A survey of volume per atom and density in crystals that contain beryllium

The table below lists the calculated volume per atom and density of 14 crystals that contain beryllium, obtained with PBE in the unnamed plane-wave code.

| crystal | volume per atom (Å³) | density (g/cm³) |
|---|---|---|
| BeS (P4_2/mbc) | 26.2 | 1.299 |
| Be8H (P-6m2) | 7.6 | 1.784 |
| Be6S (P4/mmm) | 9.7 | 2.104 |
| BeBCl2 (P-3m1) | 16.7 | 2.258 |
| TiBe14Al5 (P1) | 10.9 | 2.350 |
| SrBe (WC type) | 31.1 | 2.576 |
| MgBe2Te2O (P6/mmm) | 24.4 | 3.562 |
| BeSn2S3 (Pm) | 26.6 | 3.571 |
| Zn2BeO3 (P4/mmm) | 14.3 | 3.642 |
| BeSe3 (P-42_1m) | 25.9 | 3.937 |
| BeTe (Pbca) | 23.9 | 4.752 |
| Be3CdTe4 (P-4m2) | 25.7 | 5.250 |
| Be2Cd (P6/mmm) | 13.2 | 5.467 |
| Be2Au (I4_1/amd) | 12.6 | 9.427 |

No obvious connection between the volume per atom and the density emerges from these values. Mean atomic mass divided by volume per atom gives the density. When these are expressed in u and Å³, the conversion to g/cm³ is a multiplication by 1.6605. Although BeS and Be3CdTe4 are almost identical in volume per atom (26.2 Å³ versus 25.7 Å³), they differ noticeably in density (1.299 g/cm³ versus 5.250 g/cm³). The highest density in the table belongs to Be2Au (9.427 g/cm³), and the lowest to BeS (1.299 g/cm³). The volumes calculated with PBE tend to be slightly larger than measured values, so the densities are slightly underestimated.